### Calculated band gaps across crystals that contain nitrogen

Here we have 6 crystals that contain nitrogen. Their band gaps were computed with PBEsol+D3(BJ), using Quantum ESPRESSO 7.5. Before these calculations, the crystal structures were relaxed with a different method, PBE+D3(BJ). The mean atomic mass simply comes from the formula and is not an output of the calculations.

| crystal | mean atomic mass (u) | band gap (eV) |
|---|---|---|
| AlBN2 (P-3m1) | 16.5 | 2.109 |
| AlB3N4 (Imm2) | 14.4 | 2.870 |
| AlB3N4 (Pmm2) | 14.4 | 2.241 |
| InB3N4 (Pmm2) | 25.4 | 0.000 |
| Al2PN (R3m) | 24.7 | 0.000 |
| MgSe3N (R-3) | 55.0 | 0.000 |

If you compare crystals two at a time, the one with the larger band gap mostly has the lower mean atomic mass.